## Data: Poisson's ratio, Young's modulus and band gap of crystals of space group P2/m

14 crystals of space group P2/m, Poisson's ratio, Young's modulus and band gap. All values calculated with PBE in VASP.

```
crystal,Poisson's ratio,Young's modulus (GPa),band gap (eV)
HfSi3O8,0.2405,397,1.816
Sc2AlInN4,0.2506,295,1.431
Pb4TeSeS2,0.2590,68,0.320
ScAlIn2N4,0.2600,268,0.746
Sc2AlGaN4,0.2612,301,1.124
LaSc2AlN4,0.2666,223,0.373
YScAlInN4,0.2693,253,1.506
Ca4SnPbO8,0.2802,145,1.933
TaWMo2,0.3082,294,0.000
AlInCu2O4,0.3328,142,0.937
Ta2VMn,0.3361,198,0.000
GaInCu2O4,0.3472,121,0.404
ScInCu2O4,0.3613,105,1.257
NaLiSc2F8,0.3749,47,5.960
```

Poisson's ratio ranges from 0.2405 for HfSi3O8 to 0.3749 for NaLiSc2F8. Crystals with a higher Poisson's ratio mostly have a lower Young's modulus. One exception: TaWMo2, with Poisson's ratio 0.3082, has a Young's modulus of 294 GPa, while Pb4TeSeS2, with Poisson's ratio 0.2590, has 68 GPa. So TaWMo2 has the higher Poisson's ratio but its Young's modulus is higher. Pb4TeSeS2 and ScAlIn2N4 have nearly the same Poisson's ratio (0.2590 and 0.2600) but clearly different Young's moduli (68 GPa and 268 GPa). PBE usually gives band gaps below measured values.